Point defects in crystals that contain phosphorus: change in volume per atom and distance to the site's neighbours

Let us work through a set of 7 point defects in crystals that contain phosphorus. Their change in volume per atom and distance to the site's neighbours were calculated with GPAW at the LDA level and are listed below.

```
crystal     crystal structure                      defect  change in volume (%)  mean distance to neighbours (Å)
Ga2AsP                  P-4m2                      25% Hg                  4.12                             2.54
Ga3InAs2P2                R3m  Se-doped, cell of 32 atoms                  1.84                             2.60
AlP                  wurtzite                    5.56% Sn                  1.22                             2.53
Li4Zn4AsP3              P-43m  Ag-doped, cell of 24 atoms                  0.93                             2.68
Al3AsP2                 I-4m2  Ge-doped, cell of 30 atoms                 -0.15                             2.38
TaNbAsP                  Imm2                      20% Ti                 -0.39                             2.52
Al2PN                     R3m                      25% Ge                 -0.57                             2.37
```

There is a clear tendency here: where the distance to the site's neighbours is larger, the change in volume per atom is usually larger too. Compare Ag-doped Li4Zn4AsP3 and Ga2AsP with 25% Hg. Ag-doped Li4Zn4AsP3 has the larger distance to the site's neighbours, 2.68 Å against 2.54 Å. But its change in volume per atom, 0.93 %, is smaller than the 4.12 % of Ga2AsP with 25% Hg.

The distance to the site's neighbours alone does not settle the change in volume per atom. For Ga2AsP with 25% Hg and AlP with 5.56% Sn, the distance to the site's neighbours is 2.54 Å and 2.53 Å, nearly equal, but the change in volume per atom is 4.12 % and 1.22 %. Among the crystals, 3 contain aluminium. Their distance to the site's neighbours averages 2.43 Å, and that of the other crystals averages 2.58 Å.